The table lists defect formation energy, maximum shift of a host atom and outward shift of the neighbours for 9 barium vacancies, calculated with SevenNet-l3i5 in SevenNet.

| crystal | crystal structure | defect | defect formation energy (eV) | max. shift of a host atom (Å) | mean outward shift of neighbours (Å) |
|---|---|---|---|---|---|
| Ba2LaTaO6 | R-3 | Ba vacancy, cell of 29 atoms | 7.416 | 0.23 | 0.196 |
| Ba3Se2S | P-6m2 | Ba vacancy (site 2 of 4), cell of 35 atoms | 4.742 | 0.47 | 0.152 |
| Ba2TiPbO6 | P4mm | Ba vacancy, cell of 29 atoms | 7.905 | 0.20 | 0.113 |
| Ba2HfNbO6 | P4/mmm | Ba vacancy, cell of 29 atoms | 2.641 | 0.11 | 0.062 |
| BaTiO3 | Amm2 | Ba vacancy, cell of 29 atoms | 8.531 | 0.11 | 0.039 |
| Ba3MgNb2O9 | P-3m1 | Ba vacancy (site 1 of 2), cell of 29 atoms | 8.530 | 0.09 | 0.026 |
| Ba2SrTi3O9 | P4mm | Ba vacancy (site 2 of 2), cell of 29 atoms | 8.259 | 0.17 | 0.016 |
| BaEuSi4 | P-3m1 | Ba vacancy, cell of 23 atoms | 1.550 | 0.03 | −0.011 |
| BaSrZn2Ge2 | P-6m2 | Ba vacancy, cell of 23 atoms | 2.449 | 0.11 | −0.016 |

For the outward shift of the neighbours, the two ends of the table are the Ba vacancy in BaSrZn2Ge2 at −0.016 Å and the Ba vacancy in Ba2LaTaO6 at 0.196 Å. In most pairs, the crystal with the larger maximum shift of a host atom also has the larger outward shift of the neighbours. The tendency does not hold for the Ba vacancy in Ba2SrTi3O9 and the Ba vacancy in Ba2HfNbO6. The maximum shift of a host atom of the Ba vacancy in Ba2SrTi3O9 is larger, at 0.17 Å against 0.11 Å, but its outward shift of the neighbours is smaller: 0.016 Å against 0.062 Å. All defects here are neutral. Their energies are given for atoms exchanged with the pure elements.